Elastic constant C13, density and elastic constant C44 of crystals of two elements: calculated values

We calculated the elastic constant C13, density and elastic constant C44 of 10 crystals of two elements with PBE, using GPAW, and collected the results in the table below.

| crystal | structure | C13 (GPa) | density (g/cm³) | C44 (GPa) |
|---|---|---|---|---|
| LaAu3 | P4/mmm | 69 | 13.09 | 12.05 |
| TaGe | I4_1md | 119 | 11.62 | 34.39 |
| HfO2 | P4_2/nmc | 60 | 10.28 | 15.11 |
| WSi2 | P6_222 | 143 | 9.73 | 136.83 |
| TaSi2 | I4/mmm | 102 | 8.86 | 182.90 |
| FeSe | NiAs type | 46 | 6.97 | 31.20 |
| MnS | R-3m | 54 | 4.28 | 40.92 |
| Si2Ge | I4_1/amd | 50 | 3.31 | 68.81 |
| AlF3 | R-3c | 30 | 3.01 | 71.48 |
| K2O | P-3 | 12 | 2.42 | 9.30 |

In general, a higher density went together with a higher elastic constant C13, although not in every case. Against this tendency, the density of LaAu3 (13.09 g/cm³) exceeded that of WSi2 (9.73 g/cm³), while the elastic constant C13 of LaAu3, at 69 GPa, was lower than that of WSi2, at 143 GPa. The mean elastic constant C13 was 98 GPa among the 3 crystals that contain silicon and 56 GPa among the others.